# Computed values of band gap, ionisation energy, mean nearest-neighbour distance and electron affinity for films that contain lutetium

The table lists the band gap, ionisation energy, mean nearest-neighbour distance and electron affinity of 10 films that contain lutetium, calculated with PBE in VASP.

```
crystal            crystal structure                    film  band gap (eV)  ionisation energy (eV)  mean nearest-neighbour distance (Å)  electron affinity (eV)
LuInO3(100)                     C2/m                  17.5 Å            2.0                   6.220                                2.149                   4.200
LuScBiSb(11-20)                  R3m                   4.3 Å            0.5                   4.392                                2.872                   3.896
LuTiClO3(100)                   C2/m                   9.5 Å            2.6                   6.159                                2.043                   3.594
LaLuS3(100)                   P2_1/m                   6.9 Å            2.3                   5.436                                2.640                   3.151
LuN(001)                   rock salt                  14.3 Å            0.2                   3.337                                2.320                   3.118
Lu2YSc3In3N9(010)                  –  7 Å, Lu at the surface            1.2                   4.042                                2.281                   2.870
Lu2Si2O7(110)                   C2/m                  15.9 Å            4.2                   6.631                                1.739                   2.440
La2LuYO6(010)                     Cm                   5.7 Å            2.6                   4.023                                2.189                   1.437
La3LuO6(11-20)                  P3m1                   5.8 Å            2.5                   3.833                                2.211                   1.375
LuNbO4(001)                     P2_1                  16.0 Å            2.5                   3.835                                2.012                   1.305
```

On the whole, a larger mean nearest-neighbour distance goes with a smaller band gap. LaLuS3(100) and Lu2YSc3In3N9(010) depart from this pattern. The mean nearest-neighbour distance is larger for LaLuS3(100) (2.640 Å) than for Lu2YSc3In3N9(010) (2.281 Å), yet the band gap of LaLuS3(100), at 2.3 eV, is larger than the 1.2 eV found for Lu2YSc3In3N9(010). With 2.872 Å, LuScBiSb(11-20) has the largest mean nearest-neighbour distance of all, while the mean nearest-neighbour distance of Lu2Si2O7(110), 1.739 Å, is the smallest in the table.